We calculated electron affinity and band gap for 17 single layers with SCAN. VASP 6.6.1 was used for all runs. The results are listed below. The geometries used here come from a prior r2SCAN relaxation.

| crystal | electron affinity (eV) | band gap (eV) |
|---|---|---|
| AlTe | 3.2 | 1.8 |
| Al3GaTe4 | 3.5 | 1.6 |
| CdBr2 | 3.7 | 3.9 |
| AlGaTe2 | 3.6 | 1.6 |
| Zr3TiS8 | 5.5 | 1.1 |
| CdPb2Br6 | 3.9 | 3.4 |
| Bi2S2O | 3.4 | 2.2 |
| Hf2SeS3 | 5.0 | 1.3 |
| HfSn3Se2S6 | 5.8 | 0.8 |
| Sb2S2O | 3.4 | 2.2 |
| Hf3TiS8 | 5.5 | 1.1 |
| Zr2HfTiS8 | 5.5 | 1.1 |
| SnPHO3 | 1.9 | 4.6 |
| Sn2SeS3 | 5.2 | 1.4 |
| Al6Se5S | 3.8 | 2.3 |
| ZrHf2TiS8 | 5.5 | 1.1 |
| Tl2O | 3.9 | 1.1 |

In most cases, the crystal with the larger band gap has the smaller electron affinity. CdBr2 and AlTe go against this tendency. CdBr2 has the larger band gap of the two (3.9 eV against 1.8 eV). Yet its electron affinity is larger: 3.7 eV against 3.2 eV. The largest band gap is found for SnPHO3, with 4.6 eV. The smallest is found for HfSn3Se2S6, with 0.8 eV. Of the crystals listed, 5 contain hafnium. Their mean band gap is 1.1 eV, against 2.3 eV for the others.